**Calculated lattice parameter a and density of states near the Fermi level for crystals with the Heusler structure that contain nickel**

Collected here are 10 crystals with the Heusler structure that contain nickel together with their lattice parameter a and density of states near the Fermi level, as calculated in Quantum ESPRESSO 7.5 with PBEsol.

```json
[
  {"crystal": "LiNi2Si", "a (Å)": 5.48, "DOS within 0.2 eV of the Fermi level (states/eV per atom)": 0.6},
  {"crystal": "LiNi2Ge", "a (Å)": 5.60, "DOS within 0.2 eV of the Fermi level (states/eV per atom)": 0.6},
  {"crystal": "AlGaNi2", "a (Å)": 5.73, "DOS within 0.2 eV of the Fermi level (states/eV per atom)": 0.4},
  {"crystal": "AlNi2Ru", "a (Å)": 5.77, "DOS within 0.2 eV of the Fermi level (states/eV per atom)": 1.4},
  {"crystal": "TiZnNi2", "a (Å)": 5.79, "DOS within 0.2 eV of the Fermi level (states/eV per atom)": 0.8},
  {"crystal": "NiCu2Sn", "a (Å)": 5.97, "DOS within 0.2 eV of the Fermi level (states/eV per atom)": 0.4},
  {"crystal": "Ni2MoSn", "a (Å)": 6.05, "DOS within 0.2 eV of the Fermi level (states/eV per atom)": 1.1},
  {"crystal": "Ni2AuSn", "a (Å)": 6.10, "DOS within 0.2 eV of the Fermi level (states/eV per atom)": 0.5},
  {"crystal": "NiAg2Sn", "a (Å)": 6.38, "DOS within 0.2 eV of the Fermi level (states/eV per atom)": 0.5},
  {"crystal": "NiAu2Sn", "a (Å)": 6.41, "DOS within 0.2 eV of the Fermi level (states/eV per atom)": 0.6}
]
```

At 6.41 Å, the lattice parameter a of NiAu2Sn is the largest in the table. At the other end stands LiNi2Si, whose lattice parameter a of 5.48 Å is the smallest. In this table, the density of states near the Fermi level and the lattice parameter a show no clear relation to each other. Along the series NiCu2Sn 5.97 Å, NiAg2Sn 6.38 Å, NiAu2Sn 6.41 Å, in which a single element moves down its group, the lattice parameter a rises at each step. Among the crystals, 5 contain tin. Their lattice parameter a averages 6.18 Å, while that of the others averages 5.67 Å.